**Crystals of three elements, bulk modulus, formation energy and Poisson's ratio**

For 15 crystals of three elements I ran r2SCAN calculations in the unnamed code to get the bulk modulus, formation energy and Poisson's ratio. The values are in the table.

| crystal | structure | bulk modulus (GPa) | formation energy (eV/atom) | Poisson's ratio |
|---|---|---|---|---|
| RuWMo2 | Heusler | 290.10 | 0.206 | 0.3466 |
| Sc4GaN5 | Immm | 214.30 | −1.758 | 0.2214 |
| PdPt3Si4 | Pm | 183.09 | −0.654 | 0.3178 |
| FeRuS4 | P2/m | 161.31 | −0.603 | 0.1960 |
| Al3CoRh | P3m1 | 154.74 | −0.610 | 0.2900 |
| MgIn2O4 | spinel | 147.75 | −2.133 | 0.3080 |
| Al10WMo | P312 | 136.56 | −0.226 | 0.1868 |
| ZrTiGe | Cmcm | 129.33 | −0.686 | 0.2742 |
| FeTeS | Pmn2_1 | 116.28 | −0.209 | 0.1828 |
| In2PN | P-4m2 | 94.01 | −0.072 | 0.3175 |
| AgPdSn2 | P-3m1 | 84.68 | −0.212 | 0.3788 |
| Si2Ge3Sn | P3m1 | 71.41 | 0.076 | 0.2101 |
| Zn3HgSe4 | Cm | 60.06 | −0.675 | 0.3260 |
| ScAsO4 | I-4 | 8.66 | −2.334 | 0.2155 |
| ScSbO4 | I-4 | 7.70 | −2.192 | 0.2169 |

I checked whether the bulk modulus tracks the Poisson's ratio, and in this set it does not in any clear way.